We collect here the density, mean nearest-neighbour distance and basal-plane lattice thermal conductivity at 300 K of 14 crystals that contain carbon. PET-MAD-S 1.6 calculations in UPET 0.3.1 provide every value.

```
crystal   structure  density (g/cm³)  mean nearest-neighbour distance (Å)  basal-plane lattice thermal conductivity at 300 K (W/(m K))
SiC        wurtzite             3.21                                 1.89                                                          491
GeSiC2        P-4m2             4.65                                 1.92                                                          221
TiSiC2        P-4m2             3.55                                 1.94                                                          151
GeC            R-3m             5.75                                 1.78                                                          119
LiBC       P6_3/mmc             2.19                                 1.84                                                          106
TiSnC2        P-4m2             5.41                                 2.09                                                           81
HfSiC2         P3m1             7.32                                 1.98                                                           75
Li2CN2       I4/mmm             1.53                                 1.56                                                           16
CaMgC2O6        R-3             2.88                                 1.47                                                            7
MgCdC2O6        R-3             4.14                                 1.47                                                            6
CdCN2          R-3m             4.80                                 1.51                                                            5
ZnCO3          R-3c             4.46                                 1.45                                                            5
CdCO3          R-3c             4.98                                 1.49                                                            4
CaCO3          R-3c             2.70                                 1.50                                                            3
```

A larger mean nearest-neighbour distance usually goes with a higher basal-plane lattice thermal conductivity at 300 K, although the trend is not strict. Compare TiSnC2 with SiC: the mean nearest-neighbour distance of TiSnC2, 2.09 Å, exceeds that of SiC, 1.89 Å, yet the basal-plane lattice thermal conductivity at 300 K of TiSnC2, 81 W/(m K), is lower than the 491 W/(m K) of SiC.

Averaged over the 4 crystals that contain silicon, the basal-plane lattice thermal conductivity at 300 K comes to 234 W/(m K), compared with 35 W/(m K) for the rest. The basal-plane lattice thermal conductivity at 300 K ranges from 3 W/(m K) for CaCO3 to 491 W/(m K) for SiC.